## Comparing crystals that contain boron by Grüneisen parameter, Poisson's ratio and linear thermal expansion coefficient at 300 K

Below are 10 crystals that contain boron with their Grüneisen parameter, Poisson's ratio and linear thermal expansion coefficient at 300 K, as calculated in VASP 6.6.1 with PBEsol.

| crystal | structure | Grüneisen parameter at 300 K | Poisson's ratio | linear thermal expansion at 300 K (×10⁻⁶/K) |
|---|---|---|---|---|
| InBSb2 | P-4m2 | 0.672 | 0.313 | 5 |
| TiB | rock salt | 1.233 | 0.303 | 6 |
| ScRh3B | Pm-3m | 1.864 | 0.286 | 8 |
| Mn2B | I4/mcm | 1.755 | 0.266 | 7 |
| Ga2BSbAs2 | I-4m2 | 0.587 | 0.264 | 5 |
| Al3BAs4 | P-43m | 0.653 | 0.255 | 5 |
| NiW2B2 | Immm | 1.787 | 0.251 | 5 |
| ScB2C2 | P4/mbm | 1.210 | 0.248 | 6 |
| LuY2B6 | R-3m | 1.229 | 0.142 | 6 |
| ZrB2 | P6/mmm | 1.333 | 0.134 | 5 |

The Poisson's ratio ranges from 0.134 for ZrB2 up to 0.313 for InBSb2. There is no clear pattern linking the Poisson's ratio to the linear thermal expansion coefficient at 300 K in this table.